Point defects in crystals that contain aluminium: calculated change in volume per atom and distance to the site's neighbours

We compute the change in volume per atom and distance to the site's neighbours of 13 point defects in crystals that contain aluminium with PET-OMat-S+D3(BJ), using UPET 0.3.1, and collect the results in the table below.

```
crystal     crystal structure                      defect  change in volume (%)  mean distance to neighbours (Å)
AlB3P4                  P-4m2                      25% Se                   5.1                           2.1202
Ga3AlN4                 P-43m                    16.7% Sn                   5.0                           2.0770
AlInS3                    R3c  Sb-doped, cell of 30 atoms                   2.8                           2.7613
AlGaPN                   P3m1  Sn-doped, cell of 32 atoms                   2.6                           2.2660
Li2AlInSe4                I-4  Hg-doped, cell of 32 atoms                   1.9                           2.6478
AlGa4As5                  I-4  Pb-doped, cell of 40 atoms                   1.9                           2.7069
Hf2AlPt2Sb              I-42d   Y-doped, cell of 24 atoms                   1.5                           3.0025
Al4AsP3                   R3m                    5.56% Te                   1.3                           2.6654
YScAl2N4                 P2/m  Zn-doped, cell of 32 atoms                   1.1                           2.2408
AlBP2                   P-4m2  Hg-doped, cell of 32 atoms                   0.6                           2.4478
Al2PN                    P3m1   C-doped, cell of 36 atoms                  -0.1                           1.9940
Sc4AlN5                  R-3m   O-doped, cell of 40 atoms                  -0.2                           2.2469
Li2AlInS4                 I-4  Ga-doped, cell of 32 atoms                  -1.6                           2.2979
```

In this set, the change in volume per atom does not follow the distance to the site's neighbours in any evident way. Although the distance to the site's neighbours of Sn-doped AlGaPN (2.2660 Å) is close to that of Ga-doped Li2AlInS4 (2.2979 Å), their change in volume per atom differs clearly, at 2.6 % and -1.6 %.